Crystals that contain zinc compared by elastic constant C12, density, elastic constant C13 and minimum optical phonon frequency

For 9 crystals that contain zinc, elastic constant C12, density, elastic constant C13 and minimum optical phonon frequency were computed using PET-OMat-S in UPET, and the results are collected below.

<table>
<tr><th>crystal</th><th>structure</th><th>C12 (GPa)</th><th>density (g/cm³)</th><th>C13 (GPa)</th><th>min. optical phonon at Γ (cm⁻¹)</th></tr>
<tr><td>ZnCdIN</td><td>R3m</td><td>45.05</td><td>6.79</td><td>12.9</td><td>14.1</td></tr>
<tr><td>Li4ZnIn2Co</td><td>R3m</td><td>28.38</td><td>4.97</td><td>18.2</td><td>64.2</td></tr>
<tr><td>ZnHg2Te2S</td><td>P3m1</td><td>32.78</td><td>6.69</td><td>27.3</td><td>17.7</td></tr>
<tr><td>ZnHgSe2</td><td>P-4m2</td><td>24.08</td><td>6.51</td><td>40.4</td><td>18.9</td></tr>
<tr><td>HfZn2Al</td><td>P4/mmm</td><td>80.21</td><td>8.45</td><td>68.5</td><td>117.7</td></tr>
<tr><td>Zn2Ga2C3</td><td>R3m</td><td>111.70</td><td>5.77</td><td>84.7</td><td>78.6</td></tr>
<tr><td>Zn5NiO6</td><td>P3m1</td><td>116.13</td><td>5.39</td><td>97.4</td><td>46.4</td></tr>
<tr><td>HfZnFe2O6</td><td>R3</td><td>146.55</td><td>6.70</td><td>105.5</td><td>110.7</td></tr>
<tr><td>ZnFe2Co4Si</td><td>R-3m</td><td>142.26</td><td>8.09</td><td>112.0</td><td>146.6</td></tr>
</table>

A higher elastic constant C13 tends to come with a higher elastic constant C12 in this set. ZnHgSe2 and ZnCdIN go against this: ZnHgSe2 has the higher elastic constant C13 (40.4 GPa against 12.9 GPa), yet its elastic constant C12 is lower, 24.08 GPa against 45.05 GPa.